# Computed band gaps for crystals that contain indium

This table collects evGW0@r2SCAN results for the band gaps of 13 crystals that contain indium. I performed the calculations with VASP 6.6.1. The structures used here had been relaxed beforehand with r2SCAN, a different method. I list the mean atomic mass for reference. It follows from the chemical formula rather than from the calculations.

```
crystal        structure  mean atomic mass (u)  band gap (eV)
LiInO2          I4_1/amd                  38.4           3.67
Sc2GaInN4           C2/m                  41.3           3.08
Sc2AlInN4           C2/m                  36.0           2.95
AlIn2AsP2             Cm                  65.6           1.81
Sc2In2P3F3            C2                  46.9           1.42
GaIn2AsP2             Cm                  72.7           1.26
In6SbAsP4           C222                  84.1           0.67
ZrInAu      half-Heusler                 134.3           0.67
HfInAu      half-Heusler                 163.4           0.61
TiInAu      half-Heusler                 119.9           0.55
CuInS2             I-42d                  60.6           0.52
In3SbP2            I-4m2                  88.0           0.51
GaIn6As7              R3                  91.6           0.40
```

At the upper end of the band gap values lies LiInO2 with 3.67 eV. At the lower end lies GaIn6As7 with 0.40 eV. Crystals with a larger band gap tend to have a lower mean atomic mass. An exception is found for ZrInAu and CuInS2: the band gap of ZrInAu is larger (0.67 eV against 0.52 eV), yet its mean atomic mass is higher (134.3 u against 60.6 u). HfInAu is a further exception: its band gap is larger than that of In3SbP2 (0.61 eV against 0.51 eV), yet its mean atomic mass is higher than that of In3SbP2 (163.4 u against 88.0 u). The mean band gap is 2.48 eV for the 3 crystals that contain scandium and 1.07 eV for those that do not. Along the series TiInAu 0.55 eV, ZrInAu 0.67 eV, HfInAu 0.61 eV, the band gap does not change in one direction throughout.